Overview of elastic constant C33 and elastic constant C12 in crystals of three elements

For this table we calculated the elastic constant C33 and elastic constant C12 of 11 crystals of three elements, using PBEsol as implemented in VASP.

```
crystal   structure  C33 (GPa)  C12 (GPa)
AlB2N3         P3m1     781.22        154
SnSiO4      P-42_1m     549.48        169
Hf3Ge3N8       R-3m     417.84        127
AlNiPt         I4mm     242.08        168
Sc2SeO2      I4/mmm     183.64         64
PdPtTe2       P-3m1     183.59        121
SrCa2S3       P-3m1     100.12         30
Cd3TeS2        P3m1      85.19         42
LiIn3O2        R-3m      74.29         50
ZnCd3Te4      P-4m2      57.58         25
Al2HgTe4      P-42m      44.23         35
```

Of all entries, Al2HgTe4 has the lowest elastic constant C33 and AlB2N3 the highest, at 44.23 GPa and 781.22 GPa respectively. There is a general trend in the table for the elastic constant C33 to be higher where the elastic constant C12 is higher. An example that goes the other way: the elastic constant C12 of LiIn3O2 (50 GPa) is higher than that of SrCa2S3 (30 GPa), and still LiIn3O2 has a lower elastic constant C33, 74.29 GPa compared with 100.12 GPa. Grouping the rows helps here: the crystals that contain tellurium, 4 in all, have a mean elastic constant C33 of 92.65 GPa, and the others have a mean of 335.52 GPa. For SnSiO4 and AlNiPt the elastic constant C12 is almost the same (169 GPa versus 168 GPa), yet the elastic constant C33 of SnSiO4 is 549.48 GPa and that of AlNiPt is 242.08 GPa.